The elastic constant C13, density and bulk modulus shown for these 13 crystals that contain titanium are calculated values, obtained with PET-OMat-S+D3(BJ) in UPET.

\begin{tabular}{lrrr}
\hline
crystal & C13 (GPa) & density (g/cm³) & bulk modulus (GPa) \\
\hline
TiSiC2 (R3m) & 96.7 & 3.6 & 180.56 \\
Ti3Si3N8 (R-3m) & 160.6 & 4.2 & 248.69 \\
TiPBr (P3m1) & 10.8 & 4.2 & 35.84 \\
TiSnSeS3 (P3m1) & 14.1 & 4.5 & 39.24 \\
HfTiS4 (P3m1) & 12.7 & 4.9 & 41.08 \\
TiSnSe2S2 (P3m1) & 13.5 & 4.9 & 36.73 \\
HfTiS4 (P-3m1) & 11.5 & 4.9 & 42.13 \\
Ti2AlNi2P (R3m) & 88.7 & 5.3 & 148.85 \\
TiPbI6 (R3) & 6.5 & 5.5 & 11.93 \\
Li2TiWO6 (R3) & 79.6 & 5.6 & 128.11 \\
Ti2GaNi2P (R3m) & 97.4 & 6.2 & 156.05 \\
ZrTiCo2P2 (P-4m2) & 113.9 & 6.3 & 187.19 \\
ZrTiCo2As2 (P-4m2) & 94.9 & 7.5 & 160.59 \\
\hline
\end{tabular}

At the top stands ZrTiCo2As2, whose density of 7.5 g/cm³ is the highest in the table. At the other end lies TiSiC2, at 3.6 g/cm³. There is no obvious trend linking density to elastic constant C13 among these crystals.